# Elemental crystals: volume per atom and density

This table records the volume per atom and density obtained for 10 elemental crystals. All values were calculated with PBE+D2 in JDFTx.

<table>
<tr><th>crystal</th><th>volume per atom (Å³)</th><th>density (g/cm³)</th></tr>
<tr><td>Be (hcp)</td><td>7.7</td><td>1.94</td></tr>
<tr><td>Os (hcp)</td><td>13.6</td><td>23.19</td></tr>
<tr><td>Re (hcp)</td><td>14.3</td><td>21.67</td></tr>
<tr><td>Al (fcc)</td><td>16.1</td><td>2.78</td></tr>
<tr><td>Ge (I4_1/amd)</td><td>18.5</td><td>6.52</td></tr>
<tr><td>Mg (hcp)</td><td>20.9</td><td>1.93</td></tr>
<tr><td>As (R-3m)</td><td>21.0</td><td>5.93</td></tr>
<tr><td>Sc (hcp)</td><td>24.3</td><td>3.07</td></tr>
<tr><td>Se (P3_121)</td><td>27.6</td><td>4.76</td></tr>
<tr><td>Cl (Cmce)</td><td>28.5</td><td>2.06</td></tr>
</table>

At 28.5 Å³, Cl showed the largest volume per atom of the table. Be showed the smallest volume per atom, at 7.7 Å³. No clear relation between volume per atom and density was seen in this table. The density of each crystal followed from its mean atomic mass in u divided by its volume per atom in Å³, times 1.6605 for a result in g/cm³.